The table below lists the formation energy, density and mean nearest-neighbour distance of 13 crystals of space group P-3m1 that contain gallium, as calculated with r2SCAN in VASP. The mean atomic mass is not a calculated result. It follows directly from the chemical formula.

| crystal | formation energy (eV/atom) | density (g/cm³) | mean nearest-neighbour distance (Å) | mean atomic mass (u) |
|---|---|---|---|---|
| ScAl2GaO6 | −3.1386 | 4.4 | 1.901 | 26.46 |
| Ti3Be2Ga | −0.2333 | 4.7 | 2.569 | 38.56 |
| ScGa2InO6 | −2.4941 | 5.8 | 1.982 | 39.52 |
| Li2GaBiO4 | −1.5408 | 5.4 | 1.886 | 44.57 |
| GaInCu2O4 | −1.3897 | 6.3 | 1.908 | 46.95 |
| SrAl2GaSi | −0.2841 | 3.4 | 2.686 | 47.88 |
| ScGa2InS6 | −0.9935 | 3.9 | 2.453 | 49.16 |
| SrAl2Ga2 | −0.2405 | 3.9 | 2.709 | 56.21 |
| Ga3AsP2 | −0.0352 | 5.5 | 2.555 | 57.67 |
| ScGa2InSe6 | −0.8631 | 5.2 | 2.570 | 77.30 |
| GaAuS2 | −0.1491 | 7.7 | 2.560 | 82.70 |
| GaIn2Sb3 | −0.0032 | 6.9 | 2.957 | 110.77 |
| Ga3Pt2 | −0.6464 | 12.1 | 2.524 | 119.87 |

In general, a larger mean nearest-neighbour distance goes along with a higher formation energy in these crystals, with some exceptions. The comparison between SrAl2GaSi and Ga3AsP2 departs from this pattern, since SrAl2GaSi has the larger mean nearest-neighbour distance, 2.686 Å against 2.555 Å, while its formation energy is lower, −0.2841 eV/atom against −0.0352 eV/atom. Among all entries, GaIn2Sb3 shows the largest mean nearest-neighbour distance and Li2GaBiO4 the smallest mean nearest-neighbour distance, with values of 2.957 Å and 1.886 Å respectively.